Surface energy and maximum atomic spin moment of films that contain nickel

All 9 films that contain nickel in the table were run with PBE in VASP, and the columns give surface energy and maximum atomic spin moment.

| crystal | crystal structure | film | surface energy (J/m²) | max. spin moment of an atom (μB) |
|---|---|---|---|---|
| Fe2NiPt3(001) | P2/m | 13.2 Å | 1.79 | 3.1 |
| Al5CoNi4(110) | P4/m | 9.1 Å | 2.06 | 0.1 |
| Ni3Pt2(100) | C2/m | 7.5 Å | 2.05 | 0.8 |
| Ni4Pd(10-11) | R-3m | 4.5 Å | 1.93 | 0.8 |
| Fe3CoNi2(010) | C2/m | 5.4 Å | 2.34 | 2.9 |
| CoNiCu(010) | Imm2 | 7.2 Å | 2.00 | 1.9 |
| Ga2NiSe4(101) | I-42m | 9.8 Å | 0.37 | 1.1 |
| FeNi3(111) | Cu3Au type | 4.1 Å | 1.99 | 2.9 |
| Fe4Ni(100) | C2/m | 17.5 Å | 2.65 | 2.8 |

Fe4Ni(100) has the highest surface energy here (2.65 J/m²), and Ga2NiSe4(101) the lowest (0.37 J/m²). There's no obvious connection between surface energy and maximum atomic spin moment in these numbers.